**Band gap and net spin moment per atom for sheets that contain nickel**

For 6 sheets that contain nickel, I calculated the band gap and net spin moment per atom with LDA, using SIESTA. The values are collected below. The geometries used here come from an earlier relaxation with rev-vdW-DF2.

\begin{tabular}{lrrr}
\hline
crystal & form & band gap (eV) & net moment per atom (μB) \\
\hline
NiCl2 & single layer & 0.75 & 0.667 \\
CdNi2Br6 & single layer & 0.67 & 0.444 \\
NiPO3 & 2 layers & 0.32 & 0.400 \\
FeNiCl4 & 2 layers & 0.00 & 1.000 \\
MnNiI2Cl2 & 2 layers & 0.00 & 1.143 \\
Fe2NiSe3 & single layer & 0.00 & 0.014 \\
\hline
\end{tabular}

Comparing the band gap with the net spin moment per atom across the table, no consistent relation emerges. The 3 crystals that contain chlorine have a mean net spin moment per atom of 0.937 μB, against 0.286 μB for the others. Of the crystals listed, MnNiI2Cl2 has the largest net spin moment per atom, at 1.143 μB, while Fe2NiSe3 has the smallest, at 0.014 μB.